This table holds calculated change in volume per atom, gap between filled and empty levels and substitution energy for 10 titanium-doped crystals. The calculations were done in the unnamed plane-wave code at the r2SCAN level.

| crystal | crystal structure | defect | change in volume (%) | gap between filled and empty levels (eV) | substitution energy (eV) |
|---|---|---|---|---|---|
| Al6GaP7 | Cm | Ti-doped, cell of 42 atoms | 0.60 | 0.463 | 0.9 |
| GaIn3P4 | Cm | Ti-doped, cell of 32 atoms | -0.75 | 0.341 | -0.2 |
| Ta2O5 | Cmmm | Ti-doped, +0.8% biaxial strain in the (001) plane, cell of 42 atoms | -0.19 | 0.000 | 2.2 |
| SrBi2O6 | P-31m | Ti-doped, cell of 27 atoms | -2.28 | 0.000 | -5.0 |
| CaF2 | fluorite | Ti-doped, cell of 48 atoms | -1.04 | 2.060 | 3.2 |
| Cu2ZnSnS4 | I-42m | Ti-doped, cell of 40 atoms | -1.03 | 0.693 | -2.7 |
| Nb2Cu3O8 | P-1 | Ti-doped, cell of 26 atoms | -1.83 | 0.249 | 0.5 |
| Sc4C3 | I-43d | Ti-doped, cell of 56 atoms | -0.65 | 0.000 | 0.5 |
| HfPtSi | Pnma | Ti-doped, cell of 24 atoms | -0.89 | 0.000 | 0.3 |
| Sc3Zn2InO8 | Cm | Ti-doped, cell of 28 atoms | -1.14 | 0.000 | 1.6 |

Sorting the crystals by substitution energy does not bring the gap between filled and empty levels into any recognisable order. The defect energies refer to neutral defects, with atoms exchanged with the pure elements.